Calculated maximum zone-centre phonon frequency without LO shift, formation energy and mean nearest-neighbour distance of crystals of space group P4/mmm

For 11 crystals of space group P4/mmm, the maximum zone-centre phonon frequency without LO shift, formation energy and mean nearest-neighbour distance were computed with PBEsol. The program used was the unnamed code. The table summarises the results.

```
crystal     max. phonon at Γ, no LO shift (cm⁻¹)  formation energy (eV/atom)  mean nearest-neighbour distance (Å)
Pt5Rh                                     215.32                     -0.0088                                2.728
NbMo5                                     265.38                     -0.0588                                2.720
V3Mo                                      295.53                     -0.0645                                2.598
ZrZn4As2N2                                549.37                     -0.2338                                2.197
HgSnPb2Te4                                116.15                     -0.2473                                3.140
ZrGeO4                                    674.25                     -2.1757                                2.122
TaAlCu2                                   295.47                     -0.1172                                2.569
TiAl5Co                                   383.25                     -0.4366                                2.510
NiW                                       225.48                      0.0459                                2.629
Sr2ScNbO6                                 784.24                     -3.1520                                2.125
LaMg2TaO6                                 831.65                     -1.9924                                2.208
```

In most cases, a crystal whose maximum zone-centre phonon frequency without LO shift is higher has a mean nearest-neighbour distance that is smaller. The trend does not hold for LaMg2TaO6 and ZrGeO4. Although the maximum zone-centre phonon frequency without LO shift of LaMg2TaO6 is higher (831.65 cm⁻¹ compared with 674.25 cm⁻¹), its mean nearest-neighbour distance of 2.208 Å is larger than the 2.122 Å of ZrGeO4. It is useful to divide the table into two groups. For the 3 crystals that contain oxygen, the mean maximum zone-centre phonon frequency without LO shift is 763.38 cm⁻¹. For the other crystals it is 293.24 cm⁻¹.